Computed surface energy and work function: films that contain silver

The table lists the surface energy and work function of 11 films that contain silver, as calculated with PBEsol in Quantum ESPRESSO 7.5.

| crystal | crystal structure | film | surface energy (J/m²) | work function (eV) |
|---|---|---|---|---|
| InAgSe2(100) | P4/nmm | 3.9 Å | 0.2 | 4.37 |
| RbHfAgTe3(010) | P2_1/m | 6.3 Å | 0.5 | 4.28 |
| Ag3Sb(100) | Pmmn | 12.0 Å | 0.7 | 4.53 |
| InAgSeS(11-20) | R3m | 5.8 Å | 0.7 | 4.82 |
| Al3Ag(111) | Cu3Au type | 4.7 Å | 0.8 | 4.32 |
| CdAg(110) | CsCl type | 7.0 Å | 0.9 | 4.49 |
| AlAg(11-20) | WC type | 7.3 Å | 1.0 | 4.23 |
| LiInAgPd(110) | F-43m | 6.8 Å | 1.1 | 4.25 |
| Ag3Au(11-20) | R-3m | 5.7 Å | 1.2 | 4.46 |
| La2CuAgSi2(11-20) | P-6m2 | 8.5 Å | 1.3 | 3.45 |
| AgPt(11-20) | R-3m | 5.6 Å | 1.9 | 4.87 |

For AgPt(11-20), a surface energy of 1.9 J/m² is calculated, which is the highest in the table. The lowest surface energy is that of InAgSe2(100), 0.2 J/m². No clear relation between surface energy and work function is seen in this table.